Results for point defects in crystals that contain nitrogen: defect formation energy, maximum atomic spin moment and gap between filled and empty levels

Calculated values of defect formation energy, maximum atomic spin moment and gap between filled and empty levels are given below for 6 point defects in crystals that contain nitrogen. All were obtained with LDA in VASP 6.6.1.

```json
[
  {"crystal": "GaN", "crystal structure": "zinc blende", "defect": "Ga vacancy, cell of 31 atoms", "defect formation energy (eV)": 6.38, "max. spin moment of an atom (μB)": 0.400, "gap between filled and empty levels (eV)": 0.10},
  {"crystal": "ScAlN2", "crystal structure": "P3m1", "defect": "Sc interstitial, cell of 37 atoms", "defect formation energy (eV)": 5.06, "max. spin moment of an atom (μB)": 0.238, "gap between filled and empty levels (eV)": 0.00},
  {"crystal": "Si3N4", "crystal structure": "P6_3/m", "defect": "N vacancy (site 1 of 2), cell of 27 atoms", "defect formation energy (eV)": 3.71, "max. spin moment of an atom (μB)": 0.097, "gap between filled and empty levels (eV)": 0.00},
  {"crystal": "Al2GaInN4", "crystal structure": "P-42m", "defect": "N interstitial, cell of 33 atoms", "defect formation energy (eV)": 3.59, "max. spin moment of an atom (μB)": 0.289, "gap between filled and empty levels (eV)": 0.41},
  {"crystal": "B2PN", "crystal structure": "R3m", "defect": "P vacancy, cell of 27 atoms", "defect formation energy (eV)": 2.42, "max. spin moment of an atom (μB)": 0.319, "gap between filled and empty levels (eV)": 0.22},
  {"crystal": "Al2PN", "crystal structure": "R3m", "defect": "P vacancy, cell of 27 atoms", "defect formation energy (eV)": 1.06, "max. spin moment of an atom (μB)": 0.092, "gap between filled and empty levels (eV)": 0.00}
]
```

The maximum atomic spin moment and the gap between filled and empty levels tend to rise together, with a larger maximum atomic spin moment usually accompanied by a larger gap between filled and empty levels. One departure from this is found for the Ga vacancy in GaN compared with the N interstitial in Al2GaInN4. The maximum atomic spin moment is larger for the Ga vacancy in GaN (0.400 μB against 0.289 μB), but the gap between filled and empty levels is smaller (0.10 eV against 0.41 eV).

Defect energies are given for neutral defects, with atoms exchanged with the pure elements.